### Computed values for crystals that contain silver: formation energy, maximum zone-centre phonon frequency without LO shift and minimum optical phonon frequency

For each of 17 crystals that contain silver, the table gives the formation energy, maximum zone-centre phonon frequency without LO shift and minimum optical phonon frequency as calculated with vdW-DF-cx in SIESTA.

| crystal | structure | formation energy (eV/atom) | max. phonon at Γ, no LO shift (cm⁻¹) | min. optical phonon at Γ (cm⁻¹) |
|---|---|---|---|---|
| Al2CuAgO4 | P-6m2 | -2.128 | 811 | 38.1 |
| TaAgS3 | R3c | -0.789 | 461 | 52.7 |
| LiYAgP2 | Pmmm | -0.731 | 457 | 71.2 |
| AlAgSeS | I2_12_12_1 | -0.710 | 431 | -28.1 |
| AlAgPCl | R3m | -0.472 | 398 | -73.2 |
| CuAgBr2 | P-4m2 | -0.355 | 164 | -36.1 |
| Cu3AgO2 | R-3m | -0.350 | 624 | 60.7 |
| Ag3SCl | R3 | -0.244 | 287 | 59.2 |
| Ag3SBr | R3 | -0.235 | 282 | 56.0 |
| InCuAgRh | Pmmm | -0.099 | 225 | 112.5 |
| AgAuPd2 | C2/m | -0.053 | 208 | 83.6 |
| NaAg2 | cubic Laves | -0.035 | 233 | 48.2 |
| Ni2AgSn | Heusler | -0.026 | 207 | 160.3 |
| InNiCuAg | Pmmm | 0.061 | 228 | 85.7 |
| InCuAgIr | Pmmm | 0.067 | 215 | 107.8 |
| InCuAgRu | Pmmm | 0.186 | 234 | 115.1 |
| Co2Ag | CdI2 type | 0.307 | 290 | 79.0 |

The minimum optical phonon frequencies and formation energies broadly rise together: crystals with a higher minimum optical phonon frequency mostly show a higher formation energy. The tendency does not hold for LiYAgP2 and NaAg2. Here the crystal with the higher minimum optical phonon frequency, LiYAgP2 (71.2 cm⁻¹ against 48.2 cm⁻¹), has the lower formation energy (-0.731 eV/atom against -0.035 eV/atom). The comparison of TaAgS3 with CuAgBr2 gives a further exception. The minimum optical phonon frequency is 52.7 cm⁻¹ for TaAgS3 and -36.1 cm⁻¹ for CuAgBr2, so TaAgS3 has the higher minimum optical phonon frequency, yet its formation energy of -0.789 eV/atom is lower than the value of -0.355 eV/atom for CuAgBr2. For the 3 crystals that contain aluminium, the minimum optical phonon frequency averages -21.1 cm⁻¹. The remaining entries average 75.4 cm⁻¹. At 160.3 cm⁻¹, the minimum optical phonon frequency of Ni2AgSn is the highest in the table. The minimum optical phonon frequency of AlAgPCl, at -73.2 cm⁻¹, is the lowest. In the table of phonon frequencies, negative values denote imaginary frequencies, which indicate that the structure is not stable in this form.